The table lists the maximum atomic spin moment and surface energy of 9 films with (11-20) faces that contain sulfur, calculated with PBEsol in VASP.

```json
[
  {"crystal": "MnHgSeS(11-20)", "crystal structure": "P3m1", "film": "4.1 Å", "max. spin moment of an atom (μB)": 4.24, "surface energy (J/m²)": 0.29},
  {"crystal": "RbGdS2(11-20)", "crystal structure": "R-3m", "film": "8.1 Å", "max. spin moment of an atom (μB)": 6.79, "surface energy (J/m²)": 0.63},
  {"crystal": "KCrS2(11-20)", "crystal structure": "R-3m", "film": "3.6 Å", "max. spin moment of an atom (μB)": 2.81, "surface energy (J/m²)": 0.40},
  {"crystal": "MnZnS2(11-20)", "crystal structure": "P3m1", "film": "5.8 Å", "max. spin moment of an atom (μB)": 4.26, "surface energy (J/m²)": 0.52},
  {"crystal": "KGdS2(11-20)", "crystal structure": "R-3m", "film": "4.0 Å", "max. spin moment of an atom (μB)": 6.80, "surface energy (J/m²)": 0.59},
  {"crystal": "MnFeSeS(11-20)", "crystal structure": "R3m", "film": "3.5 Å", "max. spin moment of an atom (μB)": 3.35, "surface energy (J/m²)": 0.44},
  {"crystal": "Ce2SO2(11-20)", "crystal structure": "P-3m1", "film": "3.9 Å", "max. spin moment of an atom (μB)": 0.89, "surface energy (J/m²)": 1.03},
  {"crystal": "CrCdTeS(11-20)", "crystal structure": "P3m1", "film": "7.6 Å", "max. spin moment of an atom (μB)": 3.00, "surface energy (J/m²)": 0.35},
  {"crystal": "NaPrS2(11-20)", "crystal structure": "R-3m", "film": "8.1 Å", "max. spin moment of an atom (μB)": 1.99, "surface energy (J/m²)": 0.79}
]
```

Comparing the surface energy with the maximum atomic spin moment for these crystals gives no clear relation.